Listed here are 9 crystals of space group P-3m1 that contain nitrogen together with their lattice parameter a and density, each obtained from an LDA calculation in CP2K.

```
crystal,a (Å),density (g/cm³)
In2PN,3.378,7.021
ScAl2N3,3.455,3.646
Ga2PN,3.076,6.018
B2PN,2.602,3.684
ScBN2,2.885,3.698
YSc5N6,3.180,4.839
ZrMoN2,2.921,8.368
Al2PN,2.947,3.620
YAl5N6,2.940,4.730
```

At 3.455 Å, the lattice parameter a of ScAl2N3 is the largest listed, whereas that of B2PN, at 2.602 Å, is the smallest. No consistent pattern links the density to the lattice parameter a among these crystals. In the sequence B2PN 2.602 Å, Al2PN 2.947 Å, Ga2PN 3.076 Å, In2PN 3.378 Å, only one element changes, descending its group, and the lattice parameter a goes up each time.